# Overview of crystals of space group R-3m with calculated density and volume per atom

The values in this table come from r2SCAN calculations in the unnamed code and cover the density and volume per atom of 8 crystals of space group R-3m.

```
crystal   density (g/cm³)  volume per atom (Å³)
Ti6NbN7              5.87                  9.66
Ti3C2                4.61                 12.07
Sc2Ni3S2             5.24                 14.95
Al2AsP               3.88                 17.11
Ga2AsP               5.71                 17.83
In2AsP               6.38                 21.83
GeSnS2               4.81                 22.03
SiSn4                5.21                 32.05
```

The density does not follow the volume per atom in any clear way here. Density is the mean atomic mass divided by the volume per atom. With the mass in u and the volume in Å³, multiplying by 1.6605 gives the density in g/cm³. In the series Al2AsP 3.88 g/cm³, Ga2AsP 5.71 g/cm³, In2AsP 6.38 g/cm³, one element moves down its group from entry to entry, and the density increases every time.